We start with 11 crystals of space group P6_3/mmc. Their density, volume per atom and band gap were calculated with PBE+D3 in VASP, and the table shows the results. Unlike the other columns, the mean atomic mass needs no calculation of this kind, since it is fixed by the formula.

```json
[
  {"crystal": "InCuO2", "density (g/cm³)": 6.21, "volume per atom (Å³)": 14.052, "mean atomic mass (u)": 52.59, "band gap (eV)": 0.3},
  {"crystal": "InTe", "density (g/cm³)": 5.50, "volume per atom (Å³)": 36.576, "mean atomic mass (u)": 121.21, "band gap (eV)": 0.2},
  {"crystal": "Sn", "density (g/cm³)": 5.46, "volume per atom (Å³)": 36.104, "mean atomic mass (u)": 118.71, "band gap (eV)": 0.0},
  {"crystal": "InSe", "density (g/cm³)": 5.34, "volume per atom (Å³)": 30.118, "mean atomic mass (u)": 96.90, "band gap (eV)": 0.3},
  {"crystal": "GaTe", "density (g/cm³)": 5.27, "volume per atom (Å³)": 31.073, "mean atomic mass (u)": 98.66, "band gap (eV)": 0.2},
  {"crystal": "GaSe", "density (g/cm³)": 4.91, "volume per atom (Å³)": 25.136, "mean atomic mass (u)": 74.35, "band gap (eV)": 0.8},
  {"crystal": "GaS", "density (g/cm³)": 3.85, "volume per atom (Å³)": 21.936, "mean atomic mass (u)": 50.89, "band gap (eV)": 1.6},
  {"crystal": "Rb2S", "density (g/cm³)": 3.37, "volume per atom (Å³)": 33.299, "mean atomic mass (u)": 67.67, "band gap (eV)": 2.0},
  {"crystal": "Al", "density (g/cm³)": 2.77, "volume per atom (Å³)": 16.147, "mean atomic mass (u)": 26.98, "band gap (eV)": 0.0},
  {"crystal": "Na3P", "density (g/cm³)": 1.85, "volume per atom (Å³)": 22.471, "mean atomic mass (u)": 24.99, "band gap (eV)": 0.6},
  {"crystal": "Li3P", "density (g/cm³)": 1.55, "volume per atom (Å³)": 13.883, "mean atomic mass (u)": 12.95, "band gap (eV)": 0.6}
]
```

InTe stands out with the largest volume per atom in the table (36.576 Å³), while the smallest volume per atom belongs to Li3P (13.883 Å³). A higher mean atomic mass and a larger volume per atom tend to go together in these crystals, even if not every crystal fits the pattern.

Look at InCuO2 and Na3P to see that the rule is not strict: InCuO2 has a higher mean atomic mass (52.59 u against 24.99 u), but a smaller volume per atom (14.052 Å³ against 22.471 Å³). Compare GaS 21.936 Å³, GaSe 25.136 Å³, GaTe 31.073 Å³. These crystals differ in one element only, taken from successive periods of the same group, and each step down brings a rise in volume per atom.